Listing of defect formation energy, outward shift of the neighbours and maximum shift of a host atom for tantalum vacancies

The defect formation energy, outward shift of the neighbours and maximum shift of a host atom of 15 tantalum vacancies follow, all computed in MACE with MACE-MPA-0.

```
crystal     crystal structure                                                      defect  defect formation energy (eV)  mean outward shift of neighbours (Å)  max. shift of a host atom (Å)
LuScTa2O8                  P2                  Ta vacancy (site 1 of 2), cell of 23 atoms                         17.63                                  0.26                           0.50
NaLiTa2O6                  R3                  Ta vacancy (site 1 of 2), cell of 39 atoms                         17.22                                  0.28                           0.58
LiTaO3                    R-3                                Ta vacancy, cell of 39 atoms                         15.31                                  0.50                           0.93
CaZrTa2O8                  C2                  Ta vacancy (site 2 of 2), cell of 23 atoms                         13.25                                  0.24                           0.62
HfTaC2                   R-3m                                Ta vacancy, cell of 27 atoms                          5.83                                  0.10                           0.11
ZrTa7C8                I4/mmm                  Ta vacancy (site 3 of 3), cell of 31 atoms                          4.71                                  0.07                           0.08
Ta6AlSiC4               P-6m2                  Ta vacancy (site 3 of 3), cell of 47 atoms                          4.30                                  0.06                           0.09
Ta2NbWC4                 P3m1                  Ta vacancy (site 1 of 2), cell of 31 atoms                          3.83                                  0.07                           0.37
Ba2NaTa3O9              P-3m1                  Ta vacancy (site 1 of 2), cell of 29 atoms                          3.54                                  0.16                           0.74
TaAlCu                   Amm2  Ta vacancy (next to 5 Al, 7 Cu and 4 Ta), cell of 35 atoms                          2.84                                  0.02                           0.12
TaNbN                    P31m                                Ta vacancy, cell of 26 atoms                          2.51                                  0.03                           0.11
TiTaNb2N4                P3m1                                Ta vacancy, cell of 31 atoms                          2.50                                  0.07                           0.23
TaWCN                    Pmm2                                Ta vacancy, cell of 31 atoms                          2.44                                  0.06                           0.16
TaAl                     R-3m                                Ta vacancy, cell of 31 atoms                          2.01                                 -0.02                           0.04
TiTaRu2                P4/mmm                                Ta vacancy, cell of 31 atoms                          1.72                                  0.02                           0.15
```

Of all entries, the Ta vacancy in LiTaO3 has the largest maximum shift of a host atom, 0.93 Å, and the Ta vacancy in TaAl the smallest, 0.04 Å. Across the table, outward shifts of the neighbours and maximum shifts of a host atom mostly rise together. Exceptions exist, among them the Ta vacancy in ZrTa7C8 and the Ta vacancy in TiTaRu2. The outward shift of the neighbours of the Ta vacancy in ZrTa7C8 is larger (0.07 Å versus 0.02 Å), while its maximum shift of a host atom is smaller (0.08 Å versus 0.15 Å). The defects are neutral. Their energies refer to atoms exchanged with the pure elements.